Listed are 10 tin vacancies. For each, outward shift of the neighbours and maximum shift of a host atom were calculated with r2SCAN, using the unnamed plane-wave code.

\begin{tabular}{lrrrr}
\hline
crystal & crystal structure & defect & mean outward shift of neighbours (Å) & max. shift of a host atom (Å) \\
\hline
Sn & diamond & Sn vacancy, cell of 31 atoms & -0.52 & 0.523 \\
Si9GeSn4 & R3m & Sn vacancy (site 2 of 4), cell of 41 atoms & -0.48 & 0.561 \\
SiSn7 & P3m1 & Sn vacancy (site 6 of 7), cell of 31 atoms & -0.32 & 0.499 \\
SiGe4Sn3 & Cm & Sn vacancy (site 3 of 3), cell of 31 atoms & -0.26 & 0.604 \\
Mg3Sn & P6\_3/mmc & Sn vacancy, cell of 23 atoms & -0.03 & 0.051 \\
Ge2SnN4 & P2\_1/m & Sn vacancy, cell of 27 atoms & 0.02 & 0.416 \\
SiGe2Sn3N8 & Pm & Sn vacancy (site 1 of 3), cell of 27 atoms & 0.10 & 0.402 \\
Sn4S5 & I4/m & Sn vacancy, cell of 35 atoms & 0.16 & 0.304 \\
Ba3ZrSn2O9 & P-3m1 & Sn vacancy, cell of 44 atoms & 0.16 & 0.270 \\
Cd3Cu2Sn3O8 & C2 & Sn vacancy (site 1 of 2), cell of 31 atoms & 0.32 & 1.748 \\
\hline
\end{tabular}

Maximum shift of a host atom ranges from 0.051 Å for the Sn vacancy in Mg3Sn to 1.748 Å for the Sn vacancy in Cd3Cu2Sn3O8. Across the listed crystals, maximum shift of a host atom and outward shift of the neighbours vary without a clear connection.